Energy above the bulk and density of states near the Fermi level in sheets that contain oxygen

The table lists the energy above the bulk and density of states near the Fermi level of 6 sheets that contain oxygen. All values were calculated with rev-vdW-DF2 in Quantum ESPRESSO.

| crystal | form | energy above the bulk (J/m²) | DOS within 0.2 eV of the Fermi level (states/eV per atom) |
|---|---|---|---|
| CuSn2O3 | single layer | 0.42 | 0.182 |
| CuPbO2 | 2 layers | 0.64 | 0.247 |
| CuSnO2 | 3 layers | 0.29 | 0.257 |
| TaMoO4 | 2 layers | 0.34 | 0.314 |
| ReWO6 | single layer | 0.35 | 0.334 |
| CoSO | 2 layers | 0.66 | 1.160 |

The density of states near the Fermi level is highest for CoSO, at 1.160 states/eV per atom. It is lowest for CuSn2O3, at 0.182 states/eV per atom. The energy above the bulk and the density of states near the Fermi level appear unrelated in this table. Crystals that contain copper number 3. On average their density of states near the Fermi level is 0.229 states/eV per atom, against 0.603 states/eV per atom for the others.